**Crystals of three elements: density of states near the Fermi level and density**

The table that follows gathers 8 crystals of three elements together with their density of states near the Fermi level and density. The values are not measured but calculated, with SCAN as implemented in VASP. The mean atomic mass is derived from the formula of each crystal and not from the calculations.

```
crystal	structure	DOS within 0.2 eV of the Fermi level (states/eV per atom)	density (g/cm³)	mean atomic mass (u)
VRh2Sn	I4/mmm	0.7	10.435	93.9
Hf2Al3Pd	R-3m	0.8	9.084	90.7
TaNbP2	Pmm2	0.2	8.875	84.0
AlGaBi2	P3m1	0.0	6.658	128.7
Mo3Ge5Sn2	I-4m2	0.7	6.275	88.8
TiPbS3	cubic perovskite	0.2	5.468	70.2
KCu4O3	P4/mmm	0.6	5.314	42.7
Ti2SiGe	Pmma	0.4	4.740	49.1
```

The density ranges from 4.740 g/cm³ for Ti2SiGe to 10.435 g/cm³ for VRh2Sn. Looking down the table, I see that the crystals with a higher density mostly show a higher mean atomic mass too. Consider Hf2Al3Pd and AlGaBi2. The density is 9.084 g/cm³ for Hf2Al3Pd and 6.658 g/cm³ for AlGaBi2, so Hf2Al3Pd has the higher density. Its mean atomic mass, however, is lower: 90.7 u, as against 128.7 u. Although its atoms are heavier, AlGaBi2 is the less dense of the two because they take up more room, with a volume per atom of 32.1 Å³ against 16.6 Å³ for Hf2Al3Pd.